**A table of distance to the site's neighbours, change in volume per atom and maximum gap near the Fermi level for point defects in crystals that contain zinc**

What follows is a table of 10 point defects in crystals that contain zinc together with their distance to the site's neighbours, change in volume per atom and maximum gap near the Fermi level. The values are not measured but calculated, using PBE as implemented in VASP 6.6.1.

| crystal | crystal structure | defect | mean distance to neighbours (Å) | change in volume (%) | max. gap near the Fermi level (eV) |
|---|---|---|---|---|---|
| ZnTe | zinc blende | Bi-doped, cell of 32 atoms | 2.6850 | 0.47 | 0.82 |
| HfZn2SnO6 | R3 | 12.5% Ag | 2.2214 | 1.23 | 1.75 |
| ZnS | wurtzite | 25% Br, −0.5% biaxial strain in the (0001) plane | 2.7786 | 10.20 | 0.64 |
| Zn2SeS | P6_3mc | P-doped, cell of 32 atoms | 2.3290 | −0.01 | 1.32 |
| MgZnCdO3 | P-3m1 | 12.5% Ga | 2.0986 | −0.49 | 0.47 |
| V2Zn3O8 | Cmce | Al-doped, cell of 26 atoms | 1.9512 | −2.29 | 2.67 |
| ZnSnO3 | C2/m | 16.7% Ga | 2.0446 | −1.21 | 1.57 |
| Cu2ZnSnS4 | I-4 | Al-doped, cell of 32 atoms | 2.2965 | −1.94 | 0.57 |
| MgZn3O4 | P-43m | Al-doped, cell of 32 atoms | 1.8124 | −0.17 | 1.27 |
| Li2ZnCdP2 | P-4m2 | 25% Sn | 2.7544 | 8.31 | 0.32 |

Among these crystals the distance to the site's neighbours is largest for ZnS with 25% Br, at 2.7786 Å, and smallest for Al-doped MgZn3O4, at 1.8124 Å. A tendency can be seen between the two properties, in that a larger distance to the site's neighbours usually comes with a larger change in volume per atom. Compare Al-doped Cu2ZnSnS4 and Al-doped MgZn3O4. Although the distance to the site's neighbours of Al-doped Cu2ZnSnS4 is larger (2.2965 Å against 1.8124 Å), its change in volume per atom (−1.94 %) is smaller than the −0.17 % of Al-doped MgZn3O4. P-doped Zn2SeS and HfZn2SnO6 with 12.5% Ag form another such case. The distance to the site's neighbours of P-doped Zn2SeS (2.3290 Å) is larger than that of HfZn2SnO6 with 12.5% Ag (2.2214 Å), and still the change in volume per atom of P-doped Zn2SeS is smaller, at −0.01 % compared with 1.23 %. The 5 crystals that contain oxygen have a mean distance to the site's neighbours of 2.0256 Å, whereas the others average 2.5687 Å.